Minimum optical phonon frequency, minimum direct gap and maximum zone-centre phonon frequency without LO shift of crystals that contain silicon

We consider 11 crystals that contain silicon. Their minimum optical phonon frequency, minimum direct gap and maximum zone-centre phonon frequency without LO shift were calculated at the PBEsol level with VASP and are listed in the table.

| crystal | structure | min. optical phonon at Γ (cm⁻¹) | minimum direct gap (eV) | max. phonon at Γ, no LO shift (cm⁻¹) |
|---|---|---|---|---|
| SiGe5 | P3m1 | 48.84 | 0.3 | 390 |
| ZnAu2SiSe2S2 | C2 | 39.61 | 0.8 | 453 |
| HfSiSe4 | I4_1/amd | −41.20 | 0.9 | 465 |
| NaAlSi | half-Heusler | 261.65 | 1.2 | 334 |
| SnSiO4 | Pmn2_1 | 124.91 | 2.0 | 863 |
| SiSe2 | Cc | 36.50 | 2.0 | 453 |
| TiSiSn2O8 | I-4m2 | 73.76 | 2.1 | 918 |
| ZnSiN2 | R-3m | 96.19 | 2.8 | 722 |
| SiGeO4 | P2_12_12 | 233.96 | 3.3 | 840 |
| Si5GeN8 | I-4 | 217.38 | 3.8 | 936 |
| Si3N4 | P6_3/m | 174.03 | 4.4 | 1041 |

The largest minimum direct gap in the table belongs to Si3N4 (4.4 eV), and the smallest to SiGe5 (0.3 eV). As a rule, though not without exceptions, the crystals with the larger minimum direct gaps also show the higher maximum zone-centre phonon frequencies without LO shift. Compared with ZnAu2SiSe2S2, NaAlSi has a larger minimum direct gap (1.2 eV versus 0.8 eV) but a maximum zone-centre phonon frequency without LO shift that is lower (334 cm⁻¹ versus 453 cm⁻¹), contrary to the general tendency. Negative entries in the table of phonon frequencies correspond to imaginary frequencies. Their presence shows that the structure, as given, is not stable.